### Density, longitudinal speed of sound and Debye temperature computed for crystals of space group Cmc2_1

We collect here the density, longitudinal speed of sound and Debye temperature of 8 crystals of space group Cmc2_1. Each value was computed with PBEsol using the unnamed code.

```
crystal   density (g/cm³)  longitudinal speed of sound (km/s)  elastic Debye temperature (K)
Ag2GeTe3              6.1                                3.30                          165.1
Ag2SiTe3              5.9                                3.45                          176.4
ZnCd2Te3              5.8                                3.36                          176.6
Ba2SnAs2              5.7                                3.29                          190.6
In3SbAs2              5.6                                3.80                          216.3
Ag2SiSe3              5.6                                3.63                          189.7
Ge2As2O               4.9                                3.36                          243.2
Al3As2P               3.3                                6.29                          412.5
```

The data show a tendency for the density and the Debye temperature to move in opposite directions. A crystal with a higher density mostly has a lower Debye temperature. Ba2SnAs2 runs against this tendency when compared with Ag2SiSe3. Its density is higher, with 5.7 g/cm³ as opposed to 5.6 g/cm³. Its Debye temperature, however, is higher, with 190.6 K as opposed to 189.7 K.